Values of bulk modulus and elastic constant C11 are given for 19 crystals of four elements. All were calculated with PBEsol in the unnamed code.

```
crystal      structure  bulk modulus (GPa)  C11 (GPa)
Sc3Al3Ga2Ni      P-62m              104.17        196
Mn2AlAgO4        I-42m              127.42        149
YAg2B2C         I4/mmm              149.35        210
Ba2CaTi3O9       P-3m1              183.01        339
TaAlNiIr          P4mm              232.56        372
Al3Ga3SbAs5       P3m1               66.25        122
Zn3HgSe2S2        P3m1               65.96         99
Al2GaInSb4        P3m1               49.57         86
ZnCdHgTe3         P3m1               43.59         68
CaGaInTe4          I-4               23.53         56
TaAlPb2O6        Fm-3m              187.67        295
Zr4PdPt3Ge4      P-43m              154.58        217
BeAl2SiP4        I-42m               90.96        139
Sc2AlGaO6        P-6m2              200.48        317
Ba2TlRuO6        Fm-3m              132.99        231
Mg6TeSeO12         R-3              132.07        241
Li2WGeO6          P4/m              170.77        280
SrGa2Ge2O8         P-3               86.84        142
NaScNCl            R3m               71.55        172
```

Of all entries, TaAlNiIr has the highest bulk modulus, 232.56 GPa, and CaGaInTe4 the lowest bulk modulus, 23.53 GPa. Crystals with a higher bulk modulus tend to have a higher elastic constant C11.

Against the trend, YAg2B2C, although its bulk modulus (149.35 GPa) is higher than that of Mg6TeSeO12 (132.07 GPa), has an elastic constant C11 of 210 GPa, which is lower than the 241 GPa of Mg6TeSeO12. The comparison of BeAl2SiP4 with NaScNCl is also not in line with the tendency: BeAl2SiP4 has the higher bulk modulus of the two (90.96 GPa for BeAl2SiP4, 71.55 GPa for NaScNCl), and nevertheless its elastic constant C11 is lower (139 GPa for BeAl2SiP4, 172 GPa for NaScNCl). Averaged over the 3 crystals that contain tellurium, the bulk modulus is 66.40 GPa. Over the others it is 129.63 GPa.